The values in the following table are volume per atom, density and formation energy for 11 crystals of space group P-3m1, all computed with LDA in CP2K 2026.2. Measured volumes are usually slightly larger than those from LDA, so the calculated densities tend to be slightly too high.

```
crystal,volume per atom (Å³),density (g/cm³),formation energy (eV/atom)
Al2SeS,22.36,3.06,-0.8450
AlGaIn2O4,11.92,6.80,-2.0626
Cd5HgSe6,22.00,7.78,-0.3886
Ga2Ge2Te5,25.83,6.59,-0.1318
Al2Ge2S5,18.02,3.68,-0.7886
BSbN2,13.72,4.86,0.3284
Ge2Sb2O5,14.03,6.16,-0.8562
CrTe2,24.25,7.01,-0.1241
GeSn3Se6S2,23.03,5.81,-0.3035
ZrTeSe,26.34,6.26,-1.1664
ScSe,21.05,4.89,-1.6029
```

Volume per atom and density do not appear to be connected in any clear way here. Mean atomic mass in u divided by volume per atom in Å³, times 1.6605, gives the density in g/cm³. Al2SeS and Cd5HgSe6 are almost equal in volume per atom, at 22.36 Å³ and 22.00 Å³, but clearly apart in density, at 3.06 g/cm³ and 7.78 g/cm³. Cd5HgSe6 has the highest density here, at 7.78 g/cm³, and Al2SeS the lowest, at 3.06 g/cm³. For the 3 entries that contain sulfur, the mean density is 4.18 g/cm³. The remaining entries give 6.29 g/cm³.